This table contains 7 crystals that contain aluminium. For each, the minimum direct gap, shear modulus, bulk modulus and Poisson's ratio were calculated with PBEsol in the unnamed code.

| crystal | minimum direct gap (eV) | shear modulus (GPa) | bulk modulus (GPa) | Poisson's ratio |
|---|---|---|---|---|
| YAlN2 (P-6m2) | 0.40 | 53.21 | 153.2 | 0.3444 |
| Hf2AlPt2Sb (I-42d) | 1.02 | 68.21 | 151.8 | 0.3046 |
| AlGaInP3 (P6_3mc) | 1.01 | 40.87 | 77.9 | 0.2766 |
| Al4SbAs3 (Cm) | 1.05 | 34.87 | 66.3 | 0.2763 |
| AlN (P6_3/mmc) | 3.32 | 122.83 | 213.8 | 0.2589 |
| Al2O3 (R-3) | 5.84 | 130.95 | 197.4 | 0.2283 |
| YSc2AlN4 (I4/mmm) | 0.29 | 140.59 | 201.3 | 0.2167 |

YAlN2 shows the highest Poisson's ratio in the table, 0.3444. The lowest Poisson's ratio, 0.2167, belongs to YSc2AlN4. The shear modulus and the Poisson's ratio tend to move in opposite directions: where the shear modulus is higher, the Poisson's ratio is mostly lower. YAlN2 and Al4SbAs3 depart from this tendency. The shear modulus of YAlN2 is higher (53.21 GPa against 34.87 GPa), but its Poisson's ratio is higher (0.3444 against 0.2763).